### Computed shear modulus and longitudinal speed of sound for crystals of space group Cm

The table holds 10 crystals of space group Cm. It lists their shear modulus and longitudinal speed of sound. SevenNet 0.13.0 was used to compute these with SevenNet-0+D3(BJ). Unlike the other values, the mean atomic mass is not computed. It comes from the formula alone.

\begin{tabular}{lrrr}
\hline
crystal & mean atomic mass (u) & shear modulus (GPa) & longitudinal speed of sound (km/s) \\
\hline
Y3Al2In3N8 & 48.57 & 65 & 6.2 \\
MgZnSiO4 & 25.97 & 33 & 6.3 \\
Mn2Cd2Te3Se & 99.56 & 8 & 3.2 \\
Ga4GeSb2Te & 90.33 & 12 & 3.2 \\
AlInO3 & 37.96 & 55 & 5.6 \\
MnZnCd2Te4 & 106.94 & 9 & 3.1 \\
AlGaS3 & 38.58 & 31 & 5.8 \\
In2SiGeO7 & 40.21 & 48 & 6.1 \\
YSc4GaN6 & 35.21 & 104 & 8.3 \\
La2SiGeO7 & 44.59 & 30 & 5.5 \\
\hline
\end{tabular}

Of all crystals here, YSc4GaN6 has the highest longitudinal speed of sound. Its value is 8.3 km/s. The lowest longitudinal speed of sound is that of MnZnCd2Te4, at 3.1 km/s. The shear modulus mostly grows with the longitudinal speed of sound. A few crystals may break this pattern. MgZnSiO4 and AlInO3 go against this tendency. MgZnSiO4 has the higher longitudinal speed of sound, 6.3 km/s against 5.6 km/s. Yet its shear modulus is lower, 33 GPa against 55 GPa. Among the crystals here, 3 contain tellurium. For these, the longitudinal speed of sound averages 3.2 km/s. For all others it averages 6.3 km/s. Some of these crystals exist only on paper. Whether all of them can be made is not shown by such calculations.